The following data cover 15 crystals of space group R3m. For each crystal they give the band gap, static permittivity, density and birefringence, calculated with PBEsol in VASP 6.6.1.

| crystal | band gap (eV) | static relative permittivity | density (g/cm³) | birefringence, extraordinary less ordinary index |
|---|---|---|---|---|
| NaPCO | 2.509 | 9.68 | 1.64 | 0.340 |
| Ca2TeSe | 2.524 | 6.59 | 3.09 | -0.001 |
| B12AsP | 2.495 | 8.02 | 3.13 | 0.021 |
| AgCSN | 2.146 | 5.68 | 3.19 | 0.313 |
| MgSc2O4 | 2.870 | 20.36 | 3.50 | -0.065 |
| Sc2O3 | 2.910 | 25.61 | 3.78 | -0.062 |
| KIO3 | 2.103 | 10.71 | 4.17 | -0.169 |
| MgScGaO4 | 3.223 | 15.14 | 4.28 | -0.078 |
| AlGaB2N4 | 2.585 | 10.35 | 4.33 | 0.008 |
| Zn2SeS | 1.432 | 9.72 | 4.83 | 0.003 |
| Si2GeN4 | 2.525 | 13.32 | 4.97 | 0.035 |
| ZnBe3Te4 | 1.584 | 9.24 | 5.31 | 0.018 |
| ZrGe2SnO6 | 2.202 | 15.70 | 5.36 | -0.061 |
| ZrSnO3 | 2.672 | 25.52 | 5.92 | -0.105 |
| HfPbO3 | 2.939 | 52.19 | 10.22 | -0.041 |

In most cases, a larger band gap goes with a higher static permittivity. A counterexample is found in Ca2TeSe and KIO3. With 2.524 eV against 2.103 eV, Ca2TeSe has the larger band gap. With 6.59 against 10.71, its static permittivity is still lower than that of KIO3. At 52.19, the static permittivity of HfPbO3 is the highest in the set. At 5.68, that of AgCSN is the lowest. With 2.910 eV and 2.939 eV, the band gaps of Sc2O3 and HfPbO3 are close. Their static permittivities of 25.61 and 52.19 are not.

Whether every crystal listed here can be synthesised is not settled by such calculations. Some are known only from theory.